Quantum ESPRESSO was used to calculate the ionisation energy, surface energy and band gap of 10 films with (0001) faces with LDA, and the results were entered in the table.

| crystal | crystal structure | film | ionisation energy (eV) | surface energy (J/m²) | band gap (eV) |
|---|---|---|---|---|---|
| K3P(0001) | P6_3/mmc | 9.7 Å | 2.3 | 0.264 | 0.3 |
| Te(0001) | P3_121 | 6.0 Å | 5.5 | 0.293 | 0.5 |
| LiNbO3(0001) | R-3 | 18.5 Å | 7.0 | 0.384 | 4.0 |
| CdSnO3(0001) | R-3 | 19.7 Å | 6.7 | 0.735 | 1.4 |
| GaP(0001) | R-3m | 6.3 Å | 4.8 | 1.117 | 1.5 |
| In2O3(0001) | R-3c | 7.2 Å | 6.9 | 1.339 | 1.6 |
| GaInO3(0001) | R-3 | 9.3 Å | 6.6 | 1.363 | 2.0 |
| GeO2(0001) | P3_221 | 5.6 Å | 8.3 | 1.964 | 2.1 |
| Ge3N4(0001) | P6_3/m | 7.7 Å | 6.2 | 2.397 | 0.9 |
| Si3N4(0001) | P6_3/m | 4.3 Å | 6.1 | 3.274 | 1.3 |

No crystal in the table exceeded GeO2(0001) in ionisation energy, which came to 8.3 eV, and none fell below K3P(0001), at 2.3 eV. A larger band gap mostly went together with a higher ionisation energy.

An exception was GaP(0001): its band gap of 1.5 eV was larger than the 0.9 eV of Ge3N4(0001), yet its ionisation energy, 4.8 eV, was lower than that of Ge3N4(0001), 6.2 eV. A mean ionisation energy of 7.1 eV was found for the 5 crystals that contain oxygen, compared with 5.0 eV for the remainder.